The table lists the ionisation energy and minimum direct gap of 10 films with (10-10) faces. All values were calculated with PBE in VASP 6.6.1.

| crystal | crystal structure | film | ionisation energy (eV) | minimum direct gap (eV) |
|---|---|---|---|---|
| Sc2InN3(10-10) | – | 11 Å, N at the surface | 3.73 | 0.387 |
| Sc2AlN3(10-10) | P-3m1 | 8.1 Å | 3.91 | 0.844 |
| ScAlN2(10-10) | R-3m | 5.3 Å | 4.50 | 0.794 |
| SiSn(10-10) | wurtzite | 11.1 Å, H-capped | 4.51 | 0.846 |
| CuI(10-10) | wurtzite | 11.1 Å | 4.70 | 1.437 |
| CdTe(10-10) | P3_221 | 9.3 Å | 5.06 | 0.648 |
| AlN(10-10) | wurtzite | 13.5 Å | 5.63 | 2.770 |
| ScInO3(10-10) | P6_3/mmc | 9.0 Å | 5.63 | 1.721 |
| Si5PbC6(10-10) | P31m | 9.6 Å | 5.84 | 1.889 |
| LuF3(10-10) | P-3m1 | 10.1 Å | 8.96 | 6.759 |

In minimum direct gap, LuF3(10-10) leads the table with 6.759 eV. Sc2InN3(10-10) comes last with 0.387 eV. The minimum direct gap tends to follow the ionisation energy. It is mostly larger where the ionisation energy is higher. Check CdTe(10-10) and Sc2AlN3(10-10) for yourself. CdTe(10-10) has the higher ionisation energy (5.06 eV, against 3.91 eV for Sc2AlN3(10-10)), yet its minimum direct gap (0.648 eV) is smaller than that of Sc2AlN3(10-10) (0.844 eV).